Overview of electron affinity, band gap and ionisation energy for films with (010) faces

Below are 6 films with (010) faces with their electron affinity, band gap and ionisation energy, as calculated in VASP with SCAN. These calculations start from structures that had already been relaxed with PBEsol.

| crystal | crystal structure | film | electron affinity (eV) | band gap (eV) | ionisation energy (eV) |
|---|---|---|---|---|---|
| Ta2O5(010) | Cmmm | 13.0 Å | 4.6 | 1.26 | 5.9 |
| CaH2(010) | Pnma | 5.3 Å | 0.8 | 3.70 | 4.5 |
| Cu2GeSe3(010) | Cc | 17.6 Å | 4.8 | 0.16 | 5.0 |
| GaIn3N4(010) | Cm | 8.6 Å | 4.8 | 0.78 | 5.6 |
| Al4AsP3(010) | Cm | 9.8 Å | 4.7 | 1.21 | 5.9 |
| CsI3(010) | Pnma | 10.2 Å | 3.8 | 2.06 | 5.8 |

There is no clear pattern linking the ionisation energy to the electron affinity in this table.